### Computed defect formation energy, maximum shift of a host atom and outward shift of the neighbours for point defects in crystals that contain oxygen

The following table holds calculated defect formation energy, maximum shift of a host atom and outward shift of the neighbours for 8 point defects in crystals that contain oxygen. VASP 6.6.1 was used with PBEsol for all of them.

| crystal | crystal structure | defect | defect formation energy (eV) | max. shift of a host atom (Å) | mean outward shift of neighbours (Å) |
|---|---|---|---|---|---|
| AlGaIn2O6 | Cm | Ga-on-In antisite (site 1 of 2), cell of 30 atoms | −0.4 | 0.166 | −0.12 |
| HfTiO4 | P2_1/m | Ti-on-Hf antisite, cell of 24 atoms | 1.2 | 0.157 | −0.09 |
| CaCuO2 | P4/mmm | O vacancy, cell of 31 atoms | 2.5 | 0.134 | −0.05 |
| ZrHf2NbO8 | Amm2 | O vacancy (site 4 of 6), cell of 23 atoms | 5.2 | 0.376 | −0.05 |
| SnO2 | I4/m | O vacancy (site 2 of 2), cell of 35 atoms | 3.9 | 0.109 | 0.01 |
| K2TaNbO6 | P4/mmm | O vacancy (next to 2 Ta), cell of 29 atoms | 5.8 | 0.138 | 0.14 |
| LaSc2BiO6 | R3 | O vacancy (3-fold site), cell of 29 atoms | 5.0 | 0.669 | 0.14 |
| ZrHfO4 | P2_1 | Hf vacancy, cell of 23 atoms | 17.0 | 0.827 | 0.22 |

As a rule, a higher defect formation energy goes with a larger outward shift of the neighbours in this table. An exception is the O vacancy in ZrHf2NbO8. Its defect formation energy of 5.2 eV is higher than the 3.9 eV of the O vacancy in SnO2. Its outward shift of the neighbours of −0.05 Å is smaller than the 0.01 Å of the O vacancy in SnO2. The Hf vacancy in ZrHfO4 has the highest defect formation energy, with 17.0 eV. The Ga-on-In antisite in AlGaIn2O6 has the lowest, with −0.4 eV. The defect energies assume neutral defects. They also assume that atoms go to or come from the pure elements.